# Table of band gaps for crystals with the cubic perovskite structure that contain oxygen

Calculations with WC in PySCF 2.15.1 gave the band gaps of 6 crystals with the cubic perovskite structure that contain oxygen. These values are collected in the table. The geometries were not relaxed in these runs. They had been relaxed with r2SCAN before. The column of mean atomic mass is not output of the calculations. It is taken from the formula.

```
crystal  mean atomic mass (u)  band gap (eV)
HfPbO3                     87          2.379
HfSnO3                     69          1.724
SrHfO3                     63          3.675
HfGeO3                     60          1.437
SrGeO3                     42          0.000
SrSiO3                     33          2.705
```

No clear trend links the band gap to the mean atomic mass in these crystals. Measured band gaps are usually larger than those from WC.